For 11 crystals that contain ruthenium we collect here the minimum optical phonon frequency, Young's modulus and transverse speed of sound, obtained from calculations with r2SCAN in VASP.

| crystal | structure | min. optical phonon at Γ (cm⁻¹) | Young's modulus (GPa) | transverse speed of sound (km/s) |
|---|---|---|---|---|
| In2Ru | Fddd | 42.0 | 142.7 | 2.3 |
| RuSbAs | Pmn2_1 | 100.1 | 243.4 | 3.4 |
| RuSb2 | Pnnm | 93.5 | 215.3 | 3.2 |
| ThRu2Ge2 | I4/mmm | 88.5 | 201.7 | 2.7 |
| Ga2Ru | Fddd | 77.6 | 254.7 | 3.3 |
| AlGaRu2 | Heusler | 178.7 | 289.6 | 3.5 |
| NiRuSi | half-Heusler | 221.4 | 18.3 | 0.9 |
| Al2Ru | Fddd | 134.0 | 287.6 | 4.3 |
| Al2Ru | I4/mmm | 259.3 | 329.4 | 4.7 |
| RuSi | P2_13 | 164.8 | 288.5 | 3.7 |
| NbAlRu2 | Heusler | 206.5 | 340.8 | 3.8 |

On the whole, the Young's modulus is higher in crystals whose transverse speed of sound is higher, although not in every case. The tendency breaks down for Al2Ru (Fddd) and AlGaRu2: Al2Ru (Fddd) has the higher transverse speed of sound of the two (4.3 km/s against 3.5 km/s), yet its Young's modulus (287.6 GPa) is lower than that of AlGaRu2 (289.6 GPa).

In the series Al2Ru (Fddd) 287.6 GPa, Ga2Ru 254.7 GPa, In2Ru 142.7 GPa, only one element changes, moving down a group of the periodic table, and the Young's modulus falls at every step. Of the crystals in the table, NbAlRu2 has the highest Young's modulus, at 340.8 GPa, and NiRuSi the lowest, at 18.3 GPa. For the 4 crystals that contain aluminium, the Young's modulus averages 311.9 GPa. The other crystals in the table average 194.9 GPa.